We calculate the minimum optical phonon frequency, mean nearest-neighbour distance, elastic constant C13 and elastic constant C33 of 12 crystals that contain barium with PET-MAD-S 1.6 in UPET, and the following table reports the results.

| crystal | min. optical phonon at Γ (cm⁻¹) | mean nearest-neighbour distance (Å) | C13 (GPa) | C33 (GPa) |
|---|---|---|---|---|
| BaCa2F6 (P-3m1) | 78.02 | 2.364 | 53.3 | 124 |
| BaZrS3 (P6_3/mmc) | −50.09 | 2.740 | 13.0 | 119 |
| BaHgF4 (R-3m) | 46.63 | 2.444 | 59.7 | 105 |
| BaCd2TeC (P3m1) | 65.20 | 2.611 | 35.8 | 94 |
| BaPd2TeC (P4mm) | 63.36 | 2.541 | 55.0 | 89 |
| BaAg4SbP (R3m) | 16.34 | 2.800 | 30.4 | 86 |
| BaLu2Ti (P-6m2) | 12.43 | 3.151 | 17.5 | 79 |
| BaHfGeCl (R3m) | 61.76 | 2.865 | 34.0 | 75 |
| BaSrCdAs2 (P3m1) | 53.80 | 3.012 | 25.9 | 58 |
| BaPtPb (P-6m2) | 37.79 | 3.044 | 32.3 | 45 |
| BaSbH (R3m) | 92.59 | 2.160 | 21.2 | 38 |
| Ba2MgBr6 (P-3m1) | −152.78 | 3.020 | 22.5 | 35 |

For the minimum optical phonon frequency, BaSbH marks the upper end of the table at 92.59 cm⁻¹, and Ba2MgBr6 marks the lower end at −152.78 cm⁻¹. Crystals with a higher minimum optical phonon frequency mostly have a smaller mean nearest-neighbour distance. One exception concerns BaSrCdAs2 and BaZrS3: BaSrCdAs2 has the higher minimum optical phonon frequency, 53.80 cm⁻¹ compared with −50.09 cm⁻¹, but its mean nearest-neighbour distance, 3.012 Å, is larger than the 2.740 Å of BaZrS3.

Whenever a phonon frequency in the table is negative, it represents an imaginary frequency, and the structure in question is not stable in this form.